This table covers 9 crystals of space group R3m. The formation energy, mean nearest-neighbour distance and density of states near the Fermi level shown for each were computed with r2SCAN+rVV10, and the runs were done in VASP.

```
crystal     formation energy (eV/atom)  mean nearest-neighbour distance (Å)  DOS within 0.2 eV of the Fermi level (states/eV per atom)
SnBiSbS4                         -0.21                               2.6250                                                       0.45
InBSbAs                           0.11                               2.2844                                                       0.34
GaBSbAs                           0.24                               2.2510                                                       0.33
Sc2GeTe4                         -0.99                               2.8472                                                       0.19
Si4Ge2SnC3                        0.11                               2.0772                                                       0.17
Ge2C3                             0.79                               1.7719                                                       0.12
GaSbTe2Se                        -0.24                               2.8402                                                       0.11
ScGeSbTe4                        -0.55                               2.8999                                                       0.09
SnP                               0.03                               2.5380                                                       0.04
```

Crystals with a higher formation energy mostly have a smaller mean nearest-neighbour distance, though the trend is not strict. One exception is GaBSbAs, with a formation energy of 0.24 eV/atom and a mean nearest-neighbour distance of 2.2510 Å, compared with Si4Ge2SnC3, with a formation energy of 0.11 eV/atom and a mean nearest-neighbour distance of 2.0772 Å. Its formation energy is higher, but its mean nearest-neighbour distance is larger. In this table, ScGeSbTe4 has the largest mean nearest-neighbour distance, at 2.8999 Å, and Ge2C3 the smallest, at 1.7719 Å.